### Maximum gap near the Fermi level and maximum atomic spin moment of point defects in crystals that contain magnesium

The following table gives calculated values for the maximum gap near the Fermi level and maximum atomic spin moment of 10 point defects in crystals that contain magnesium. All values come from PBE+D3(BJ) calculations performed in CP2K. The underlying structures are those obtained from an earlier relaxation with PBEsol.

```
crystal	crystal structure	defect	max. gap near the Fermi level (eV)	max. spin moment of an atom (μB)
Mg3Al2O6	R3m	16.7% N	1.29	1.01
MgF2	P4_2/mnm	Au-doped, cell of 24 atoms	2.22	0.67
Mg3ZnO4	R-3m	Mg vacancy (site 1 of 2), cell of 31 atoms	3.16	0.30
MgZnO2	R-3m	Mg vacancy, +2.4% biaxial strain in the (0001) plane, cell of 27 atoms	2.49	0.20
MgO	rock salt	Mg vacancy, cell of 31 atoms	4.71	0.22
KMgF3	cubic perovskite	K vacancy, cell of 34 atoms	7.37	0.06
Mg2SiO4	P-3m1	3.12% N	3.00	0.85
MgZn6CdO8	Cm	N-doped, cell of 32 atoms	0.62	0.55
Mg3NF3	Pm-3m	F vacancy, cell of 27 atoms	2.07	0.29
MgZnCdO3	P3m1	Cd vacancy (site 1 of 2), cell of 35 atoms	0.99	0.00
```

The extremes of the maximum atomic spin moment in this set are Mg3Al2O6 with 16.7% N, at 1.01 μB, and the Cd vacancy in MgZnCdO3, at 0.00 μB, the former being the largest and the latter the smallest. The values of the maximum atomic spin moment and the maximum gap near the Fermi level vary independently of each other in this table, as far as can be seen.